The table lists minimum direct gap, effective hole mass and effective electron mass for 9 single layers, calculated with WC in FLEUR. These calculations use structures previously relaxed with PBE.

| crystal | minimum direct gap (eV) | hole mass (mₑ) | electron mass (mₑ) |
|---|---|---|---|
| HfO2 | 5.0 | 1.68 | 1.433 |
| CdF2 | 3.8 | 2.88 | 0.562 |
| InCl | 2.7 | 0.68 | 0.339 |
| InBr | 2.4 | 0.48 | 0.277 |
| AuCl | 2.2 | 0.55 | 3.027 |
| Ga2SeS | 2.1 | 2.85 | 0.186 |
| WSe2 | 1.5 | 0.44 | 0.335 |
| MoSe2 | 1.5 | 0.64 | 0.527 |
| HfSe2 | 1.4 | 0.17 | 0.320 |

In most cases a larger effective hole mass comes with a larger minimum direct gap. Not every pair follows this. For Ga2SeS the effective hole mass is 2.85 mₑ, for InCl it is 0.68 mₑ, yet the minimum direct gap of Ga2SeS, at 2.1 eV, is smaller than the 2.7 eV of InCl. The effective hole mass of CdF2 is 2.88 mₑ, that of Ga2SeS is 2.85 mₑ, nearly the same. The minimum direct gap is 3.8 eV for CdF2 but 2.1 eV for Ga2SeS. The effective hole mass ranges from 0.17 mₑ for HfSe2 to 2.88 mₑ for CdF2.